## Table of boron vacancies with computed outward shift of the neighbours, maximum shift of a host atom and defect formation energy

Here we have 11 boron vacancies. Their outward shift of the neighbours, maximum shift of a host atom and defect formation energy were computed with PBE, using VASP 6.6.1.

```
crystal  crystal structure                                                                              defect  mean outward shift of neighbours (Å)  max. shift of a host atom (Å)  defect formation energy (eV)
GaBP2                  R3m               B vacancy, +1.6% biaxial strain in the (0001) plane, cell of 27 atoms                                  0.03                           0.54                         1.789
AlBN2                   Cm  B vacancy (site 2 of 2), −0.5% biaxial strain in the (001) plane, cell of 31 atoms                                  0.21                           0.29                         7.673
B8PN7                   Cm                                           B vacancy (site 3 of 8), cell of 47 atoms                                  0.18                           0.21                         5.180
B2SbAs                 R3m                                 B vacancy (next to 3 As and 1 Sb), cell of 27 atoms                                 -0.01                           0.21                         1.420
BN                wurtzite               B vacancy, +2.4% biaxial strain in the (0001) plane, cell of 47 atoms                                  0.17                           0.19                         7.508
AlBAs2               P-4m2                                                         B vacancy, cell of 31 atoms                                  0.03                           0.15                         1.063
LaB4C2                Amm2                                           B vacancy (8-fold site), cell of 27 atoms                                  0.00                           0.15                         0.417
CoNiB2                Amm2                                           B vacancy (site 1 of 2), cell of 23 atoms                                 -0.03                           0.11                         0.571
NbBO4             I4_1/amd                                                         B vacancy, cell of 35 atoms                                  0.09                           0.09                        10.695
GaBO3                 R-3c                                                         B vacancy, cell of 39 atoms                                  0.06                           0.06                        10.223
WB2               P6_3/mmc                                           B vacancy (site 2 of 3), cell of 47 atoms                                 -0.05                           0.05                        -0.533
```

As a rule, crystals with a higher defect formation energy here also have a larger outward shift of the neighbours, though not every pair follows it. Look at the B vacancy in GaBO3 and the B vacancy in B8PN7 to see that the rule is not strict: the B vacancy in GaBO3 has a higher defect formation energy (10.223 eV against 5.180 eV), but a smaller outward shift of the neighbours (0.06 Å against 0.18 Å).